# Calculated shear modulus, effective electron mass and transverse speed of sound of crystals that contain selenium

Each row gives the shear modulus, effective electron mass and transverse speed of sound of one of 11 crystals that contain selenium, as calculated with PBE in VASP.

| crystal | shear modulus (GPa) | electron mass (mₑ) | transverse speed of sound (km/s) |
|---|---|---|---|
| Sr4SeS3 (Pm-3m) | 30.92 | 0.413 | 2.85 |
| Li8Se3S (Pm-3m) | 27.89 | 0.381 | 3.29 |
| Zn4Te2SeS (P3m1) | 23.90 | 0.095 | 2.17 |
| MgZn2CdSe4 (P-42m) | 20.09 | 0.109 | 2.07 |
| MgZn2HgSe4 (Pmm2) | 19.84 | 0.081 | 1.93 |
| ZnAg2SiSe4 (I-4) | 17.32 | 0.096 | 1.82 |
| Mg5Te2SeS2 (I-4m2) | 15.24 | 0.225 | 2.22 |
| MgCd4Se5 (R3m) | 15.19 | 0.080 | 1.75 |
| Mg2HgTe2Se (I-4m2) | 13.68 | 0.091 | 1.66 |
| BaSeS (Cc) | 12.26 | 0.310 | 1.69 |
| CsKSe3 (Cmc2_1) | 6.21 | 0.575 | 1.29 |

Where the transverse speed of sound is higher, the shear modulus is mostly higher too. Mg5Te2SeS2 goes against this: its transverse speed of sound is higher than that of MgZn2CdSe4 (2.22 km/s against 2.07 km/s), yet its shear modulus is lower (15.24 GPa against 20.09 GPa). Transverse speed of sound ranges from 1.29 km/s for CsKSe3 to 3.29 km/s for Li8Se3S.